**Calculated density of states near the Fermi level, mean nearest-neighbour distance and work function of films with (001) faces**

The table lists the density of states near the Fermi level, mean nearest-neighbour distance and work function of 10 films with (001) faces, all calculated with r2SCAN in the unnamed plane-wave code.

```
crystal      crystal structure                     film  DOS within 0.2 eV of the Fermi level (states/eV per atom)  mean nearest-neighbour distance (Å)  work function (eV)
Pt(001)                    fcc                    7.9 Å                                                        1.7                                 2.74                5.70
Ir(001)                    fcc                    3.8 Å                                                        1.8                                 2.58                5.82
TiSiGe(001)               C2/c                   10.9 Å                                                        0.6                                 2.54                3.87
AlPd8(001)                   –   8 Å, Al at the surface                                                        1.1                                 2.64                4.96
RuW2Mo(001)                  –   9 Å, Ru at the surface                                                        1.0                                 2.61                4.75
Ag(001)                    fcc                   10.1 Å                                                        0.2                                 2.88                4.14
Nb2W(001)                    –  10 Å, Nb at the surface                                                        1.1                                 2.74                3.86
GaPt(001)                    –   8 Å, Pt at the surface                                                        0.3                                 2.54                4.70
WMo(001)                     –   9 Å, Mo at the surface                                                        0.8                                 2.66                4.74
Pd(001)                    fcc                    9.8 Å                                                        1.9                                 2.75                5.08
```

The highest density of states near the Fermi level in the table belongs to Pd(001) (1.9 states/eV per atom), the lowest to Ag(001) (0.2 states/eV per atom). Taken over the whole table, a larger work function is mostly found together with a higher density of states near the Fermi level. Compare Nb2W(001) and GaPt(001). Although the density of states near the Fermi level of Nb2W(001) is higher (1.1 states/eV per atom against 0.3 states/eV per atom), its work function (3.86 eV) is smaller than the 4.70 eV of GaPt(001).